# Calculated densities of states near the Fermi level of crystals of space group R-3m that contain nitrogen

Calculations with LDA in SIESTA provided the densities of states near the Fermi level of the 17 crystals of space group R-3m that contain nitrogen listed here. The crystal structures were relaxed beforehand with PBEsol. The mean atomic mass is derived from the composition and does not depend on the calculations.

\begin{tabular}{lrr}
\hline
crystal & DOS within 0.2 eV of the Fermi level (states/eV per atom) & mean atomic mass (u) \\
\hline
VMoN2 & 0.80 & 44 \\
Nb2AlN & 0.72 & 57 \\
Hf2V3N5 & 0.66 & 58 \\
InAuN2 & 0.56 & 85 \\
Ti2AlN & 0.46 & 34 \\
TiTaNb2N4 & 0.42 & 59 \\
ZrTaNb2N4 & 0.39 & 64 \\
HfTaNb2N4 & 0.37 & 75 \\
Zr2AlN & 0.36 & 56 \\
Hf2AlN & 0.33 & 99 \\
Sc2Nb2CN3 & 0.33 & 41 \\
Ti2CN & 0.32 & 30 \\
Zr5CN4 & 0.32 & 52 \\
AlMoN2 & 0.29 & 38 \\
Sr2N & 0.28 & 63 \\
Hf2Ti2C3N & 0.24 & 63 \\
Zr2Hf2C3N & 0.15 & 74 \\
\hline
\end{tabular}

The mean atomic mass does not follow the density of states near the Fermi level in any clear way here.